## Poisson's ratio and elastic constant C33 of crystals of space group P-6m2

Calculated with SevenNet-l3i5 in SevenNet: Poisson's ratio and elastic constant C33 for 14 crystals of space group P-6m2.

```
crystal     Poisson's ratio  C33 (GPa)
Y4Sb2S3                0.37      99.86
Li2Zn2AgAu             0.41     106.20
TiNbAlC                0.30     238.34
AlGaIn2O6              0.31     268.05
Co5CuRu                0.34     328.72
Co3Cu5                 0.39     333.36
Mo2GeC                 0.35     347.07
AlCo4Ge                0.36     364.18
TiCo6W                 0.36     369.46
CrNi3                  0.37     424.23
TaCo6W                 0.38     453.46
TaNbC2                 0.30     756.60
FeCo2Ni                0.39     808.56
WMo2C3                 0.31     856.81
```

Sorting by elastic constant C33 gives no clear trend in Poisson's ratio. The elastic constant C33 of WMo2C3, 856.81 GPa, is the highest in the table. That of Y4Sb2S3, 99.86 GPa, is the lowest.